**Table of elastic constant C11 and bulk modulus for crystals of space group R-3m that contain chlorine**

Using PBEsol in VASP, we calculate the elastic constant C11 and bulk modulus for each of 12 crystals of space group R-3m that contain chlorine. The table shows the values.

| crystal | C11 (GPa) | bulk modulus (GPa) |
|---|---|---|
| Sr2NCl | 102.6 | 53 |
| Ba2CuClO2 | 75.5 | 48 |
| Ba2AuClO2 | 74.2 | 47 |
| Ca2AsCl | 73.1 | 36 |
| Na2HCl | 40.3 | 23 |
| KClF2 | 25.4 | 23 |
| In2BrCl | 30.5 | 22 |
| RbClF2 | 29.8 | 22 |
| K4BrCl3 | 29.7 | 18 |
| K5ICl4 | 28.6 | 17 |
| Cs3RbI3Cl | 25.4 | 14 |
| Cs2BrCl | 21.5 | 14 |

Sr2NCl has the highest elastic constant C11 in the table, 102.6 GPa, and Cs2BrCl has the lowest elastic constant C11, 21.5 GPa. The bulk modulus tends to rise with the elastic constant C11: where the elastic constant C11 is higher, the bulk modulus is mostly higher too. K4BrCl3 and KClF2 go against this tendency: K4BrCl3 has the higher elastic constant C11 (29.7 GPa against 25.4 GPa), yet its bulk modulus is lower, 18 GPa against 23 GPa. Averaged over the 3 crystals that contain bromine, the elastic constant C11 is 27.2 GPa, against 52.8 GPa for the remaining crystals.

The results say nothing about whether all of these crystals can be made. Some of them exist only on paper.